### Calculated maximum shift of a host atom, density of states near the Fermi level and outward shift of the neighbours of point defects in crystals that contain tungsten

For 6 point defects in crystals that contain tungsten, the maximum shift of a host atom, density of states near the Fermi level and outward shift of the neighbours were calculated with GFN1-xTB using tblite 0.8.0. The results are given below.

```
crystal    crystal structure                                                     defect  max. shift of a host atom (Å)  DOS within 0.4 eV of the Fermi level (states/eV per atom)  mean outward shift of neighbours (Å)
NbW2S6                     –  S vacancy (next to 1 Nb and 2 W), sheet, cell of 26 atoms                          0.284                                                        0.6                                -0.124
NbWS4                      –                        Nb vacancy, sheet, cell of 35 atoms                          0.093                                                        0.6                                 0.049
NbWMo2S8                P3m1                  S vacancy (site 6 of 8), cell of 35 atoms                          0.146                                                        0.3                                -0.118
TaWMo2Se8              P-6m2                         W-on-Mo antisite, cell of 36 atoms                          0.038                                                        0.3                                -0.038
NbW2MoS8               P-6m2                  S vacancy (site 3 of 4), cell of 35 atoms                          0.121                                                        0.3                                -0.101
TaWMo2S8               P-6m2                  S vacancy (site 4 of 4), cell of 35 atoms                          0.106                                                        0.2                                -0.090
```

The maximum shift of a host atom ranges from 0.038 Å for the W-on-Mo antisite in TaWMo2Se8 to 0.284 Å for the S vacancy in NbW2S6. Crystals with a larger maximum shift of a host atom tend to have a smaller outward shift of the neighbours. The tendency does not hold for the Nb vacancy in NbWS4 and the W-on-Mo antisite in TaWMo2Se8. Although the Nb vacancy in NbWS4 has the larger maximum shift of a host atom, 0.093 Å compared with 0.038 Å, its outward shift of the neighbours of 0.049 Å is larger than the -0.038 Å of the W-on-Mo antisite in TaWMo2Se8.